# Films that contain indium: mean nearest-neighbour distance and surface energy

Calculations with PET-OMat-S in UPET supply the mean nearest-neighbour distance and surface energy of 9 films that contain indium, and these values make up the table below.

| crystal | crystal structure | film | mean nearest-neighbour distance (Å) | surface energy (J/m²) |
|---|---|---|---|---|
| Al2InN3(11-20) | P3m1 | 8.1 Å | 1.8999 | 1.54 |
| In2WO6(001) | P4_2/mnm | 14.5 Å | 1.9964 | 1.16 |
| ScInS2(11-20) | P6_3/mmc | 5.5 Å | 2.5922 | 0.56 |
| GaInAsP(11-20) | P3m1 | 6.1 Å | 2.4364 | 0.52 |
| In5As2P3(100) | Imm2 | 8.6 Å | 2.5799 | 0.51 |
| Ga3In2As4P(100) | I-4m2 | 4.1 Å | 2.4645 | 0.42 |
| InAs(11-20) | wurtzite | 4.3 Å | 2.6247 | 0.35 |
| GaInSe3(11-20) | R3c | 3.4 Å | 2.4595 | 0.29 |
| InI(001) | Cmcm | 7.0 Å | 3.2047 | 0.12 |

On the whole, crystals with a larger mean nearest-neighbour distance have a lower surface energy. The tendency does not hold in every case. Compare ScInS2(11-20) and GaInSe3(11-20): the former has the larger mean nearest-neighbour distance (2.5922 Å against 2.4595 Å), but its surface energy is higher (0.56 J/m² against 0.29 J/m²). The mean nearest-neighbour distance ranges from 1.8999 Å for Al2InN3(11-20) to 3.2047 Å for InI(001).